For 8 point defects in crystals that contain tin, the maximum gap near the Fermi level and change in volume per atom were calculated with PBE+D3(BJ) using VASP, and the results are collected in the following table.

| crystal | crystal structure | defect | max. gap near the Fermi level (eV) | change in volume (%) |
|---|---|---|---|---|
| Sn5Se6S4 | P-3m1 | 8.33% P | 0.2 | -1.61 |
| PtSnS4 | P-3m1 | 11.1% In, +2% biaxial strain in the (0001) plane | 0.4 | -0.17 |
| Sn3Se4S2 | P3m1 | Br-doped, cell of 36 atoms | 0.4 | 0.36 |
| Sn4Se5S3 | Cm | Br-doped, cell of 24 atoms | 0.4 | 2.43 |
| SnSeS | P2_1/m | 12.5% Al | 0.6 | -3.91 |
| ZnSn2O3 | P2_1/m | Cd-doped, cell of 24 atoms | 0.7 | -1.81 |
| SnS2 | CdI2 type | 25% Al, −2.4% biaxial strain in the (0001) plane | 0.9 | -7.28 |
| SnPbI4 | R-3m | 25% Te | 1.3 | -6.95 |

Where the maximum gap near the Fermi level is larger, the change in volume per atom is mostly smaller. Br-doped Sn3Se4S2 and Sn5Se6S4 with 8.33% P run against this tendency: the maximum gap near the Fermi level of Br-doped Sn3Se4S2 is larger (0.4 eV against 0.2 eV), yet its change in volume per atom is larger (0.36 % against -1.61 %).